Calculations with PBEsol in SIESTA 5.4.2 were carried out for 10 crystals of space group P2, and the resulting effective electron mass and minimum direct gap are tabulated below. The calculations were performed on structures previously relaxed with r2SCAN. Unlike the other columns, the mean atomic mass is obtained from the formula alone and was not calculated.

```
crystal    electron mass (mₑ)  minimum direct gap (eV)  mean atomic mass (u)
Ga8As5P3                 0.06                    1.040                 64.08
Al8As5P3                 0.30                    1.359                 42.71
SiGePbO6                 0.75                    1.721                 44.88
SnSiO4                   0.47                    2.152                 35.13
Hf2GeSnO8                0.49                    3.079                 56.36
ZrHf2GeO8                1.07                    3.682                 54.07
ScTa2AlO8                1.88                    3.684                 46.82
LaScTa2O8                2.20                    4.002                 56.15
LuScTa2O8                1.69                    4.019                 59.15
ZrSiGeO6                 0.80                    4.716                 31.99
```

The minimum direct gap ranges from 1.040 eV for Ga8As5P3 to 4.716 eV for ZrSiGeO6. Crystals with a larger minimum direct gap are generally found to have a larger effective electron mass as well, although the trend is not followed in every case. The trend does not hold for ZrSiGeO6 and ScTa2AlO8: although ZrSiGeO6 has the larger minimum direct gap of the two (4.716 eV against 3.684 eV), its effective electron mass of 0.80 mₑ is smaller than the 1.88 mₑ of ScTa2AlO8. Averaged over the 3 crystals that contain tantalum, the minimum direct gap comes to 3.902 eV, against 2.536 eV for the crystals that do not.